This report covers 7 crystals that contain platinum. Their density of states near the Fermi level and formation energy were obtained from r2SCAN calculations carried out in the unnamed code and are given in the following table. It should be stated that the mean atomic mass follows from the formula alone and is not a calculated quantity.

```
crystal,structure,mean atomic mass (u),DOS within 0.2 eV of the Fermi level (states/eV per atom),formation energy (eV/atom)
PtRu9,P-6m2,110.47,0.845,0.0048
Fe4CoNi2Pt,P4/mmm,74.35,0.796,-0.1449
Mn2Ni3Pt3,P4mm,108.90,0.506,-0.3751
Al3Pt,P4/mmm,69.01,0.308,-0.4913
Sr2CdPt,R3m,120.68,0.567,-0.5581
Ti2PtMo,Heusler,96.69,0.306,-0.7090
MgTiPt2,P4/mmm,115.58,0.374,-0.9756
```

In general, the higher the density of states near the Fermi level, the higher the formation energy, with some exceptions. This does not hold for Sr2CdPt and Mn2Ni3Pt3. The density of states near the Fermi level is 0.567 states/eV per atom for Sr2CdPt and 0.506 states/eV per atom for Mn2Ni3Pt3, while the formation energy is −0.5581 eV/atom and −0.3751 eV/atom, so the formation energy of Sr2CdPt is lower. At the upper end of the range, PtRu9 reaches a density of states near the Fermi level of 0.845 states/eV per atom. At the lower end stands Ti2PtMo, with 0.306 states/eV per atom.